Here we have 12 crystals that contain hafnium, and the table gives their mean nearest-neighbour distance and density as we calculate them with PET-OMAD-S in UPET. We don't compute the mean atomic mass. It follows directly from the chemical formula.

| crystal | mean nearest-neighbour distance (Å) | mean atomic mass (u) | density (g/cm³) |
|---|---|---|---|
| HfSiO4 (Pmma) | 1.7189 | 45 | 3.3 |
| HfSi3Ge2N8 (C2) | 1.7692 | 37 | 5.7 |
| HfSi3Ge2N8 (Pm) | 1.7783 | 37 | 5.2 |
| HfTiO4 (P4/nbm) | 1.9111 | 48 | 7.8 |
| HfAl2SnO6 (P4/mmm) | 1.9756 | 45 | 7.4 |
| ZrHf2TiO8 (P-42m) | 1.9842 | 52 | 8.1 |
| HfNb3O8 (Pmmm) | 2.0283 | 49 | 6.8 |
| HfWC2 (R-3m) | 2.2144 | 97 | 14.5 |
| Hf3W3C5N (P31m) | 2.2158 | 97 | 14.2 |
| HfTaAlC (P-6m2) | 2.3739 | 100 | 11.0 |
| HfNi4Sn (F-43m) | 2.5463 | 89 | 11.2 |
| HfVRe (Imma) | 2.7279 | 139 | 14.1 |

The table shows a clear tendency. Crystals whose mean nearest-neighbour distance is larger mostly have a mean atomic mass that is higher too. One exception shows up with HfSi3Ge2N8 (Pm) and HfSiO4: HfSi3Ge2N8 (Pm) has the larger mean nearest-neighbour distance (1.7783 Å against 1.7189 Å), and still its mean atomic mass is lower, 37 u against 45 u. Of all these crystals, HfSiO4 shows the smallest mean nearest-neighbour distance at 1.7189 Å, while HfVRe reaches 2.7279 Å, the largest mean nearest-neighbour distance here.